Listed here are 11 point defects in crystals that contain cadmium together with their maximum gap near the Fermi level, distance to the site's neighbours and change in volume per atom, each obtained from an r2SCAN calculation in the unnamed code.

```
crystal      crystal structure                      defect  max. gap near the Fermi level (eV)  mean distance to neighbours (Å)  change in volume (%)
Cd3TeSe2                  P3m1                       25% P                                0.30                           2.5761                -2.350
MgCd5S6                   P3m1  Se-doped, cell of 36 atoms                                1.74                           2.6331                 0.734
CdPb4Te5                  I4/m   I-doped, cell of 40 atoms                                0.35                           3.3974                 0.630
Mg2ZnCd2S5                Imm2  Cl-doped, cell of 30 atoms                                2.26                           2.6828                 2.014
CdSnP2                   I-42d  Ga-doped, cell of 40 atoms                                0.86                           2.3782                -1.314
CdO                   P4_2/mnm  Al-doped, cell of 32 atoms                                0.29                           1.7972                -2.797
CdCuAgSiTe4                I-4  Au-doped, cell of 40 atoms                                0.55                           2.7551                -0.939
ZnCdAs4                   F222   P-doped, cell of 24 atoms                                0.76                           2.4376                -0.851
Zn4Cd2Te3S3                 Cm   P-doped, cell of 36 atoms                                1.04                           2.3401                -2.213
CdSe                  wurtzite                    4.17% Zn                                1.12                           2.4824                -0.980
CdAs2                   I4_122  Si-doped, cell of 24 atoms                                0.62                           2.4885                -0.238
```

In general, the distance to the site's neighbours tends to be larger where the change in volume per atom is larger, though not in every case. For P-doped ZnCdAs4 (change in volume per atom -0.851 %, distance to the site's neighbours 2.4376 Å) and Cd3TeSe2 with 25% P (change in volume per atom -2.350 %, distance to the site's neighbours 2.5761 Å), the tendency fails: the larger change in volume per atom belongs to P-doped ZnCdAs4, yet its distance to the site's neighbours is smaller.

A further case of this kind is Se-doped MgCd5S6 compared with Au-doped CdCuAgSiTe4. Although Se-doped MgCd5S6 has the larger change in volume per atom of the two, at 0.734 % against -0.939 %, its distance to the site's neighbours is smaller, at 2.6331 Å against 2.7551 Å. At 3.3974 Å, the distance to the site's neighbours of I-doped CdPb4Te5 is the largest listed here. The smallest value, 1.7972 Å, is that of Al-doped CdO. Averaged over the 4 crystals that contain tellurium, the distance to the site's neighbours is 2.7672 Å, compared with 2.4143 Å for the rest.